**Formation energy and net spin moment per atom for crystals that contain molybdenum**

This table gives the formation energy and net spin moment per atom of 12 crystals that contain molybdenum. The values come from PBE calculations run in Quantum ESPRESSO 7.5. The mean atomic mass is not a result of the calculations. It follows from the formula.

| crystal | structure | formation energy (eV/atom) | mean atomic mass (u) | net moment per atom (μB) |
|---|---|---|---|---|
| HfTiVMoO8 | P2 | -2.618 | 41.8 | 0.232 |
| PtMoPb2F12 | C2/m | -2.094 | 58.3 | 0.125 |
| Li2MnMo3O8 | P6_3mc | -1.970 | 34.6 | 0.357 |
| Mn3MoO8 | P2/m | -1.769 | 32.4 | 0.275 |
| FeCoMo4B4 | P4/m | -0.434 | 54.2 | 0.200 |
| MnMoN2 | P-6m2 | -0.314 | 44.7 | 0.731 |
| Cr3Mo3CN5 | P3m1 | -0.227 | 43.8 | 0.597 |
| TaCo5IrMo | Amm2 | -0.174 | 95.5 | 0.208 |
| Ta2CoMo | Heusler | -0.128 | 129.2 | 0.238 |
| Ta3Co2WMo3 | R3 | 0.093 | 125.8 | 0.379 |
| Au7Mo | Im-3m | 0.268 | 184.3 | 0.470 |
| TaIn6Mo | P4/mmm | 0.295 | 120.7 | 0.124 |

The mean atomic mass mostly rises with the formation energy. Crystals with a higher formation energy usually show a higher mean atomic mass. Cr3Mo3CN5 and PtMoPb2F12 form an exception. The formation energy of Cr3Mo3CN5 is -0.227 eV/atom, against -2.094 eV/atom for PtMoPb2F12. The mean atomic mass of Cr3Mo3CN5 is 43.8 u, which is lower than the 58.3 u of PtMoPb2F12. Among these crystals, the formation energy is highest for TaIn6Mo (0.295 eV/atom). It is lowest for HfTiVMoO8 (-2.618 eV/atom).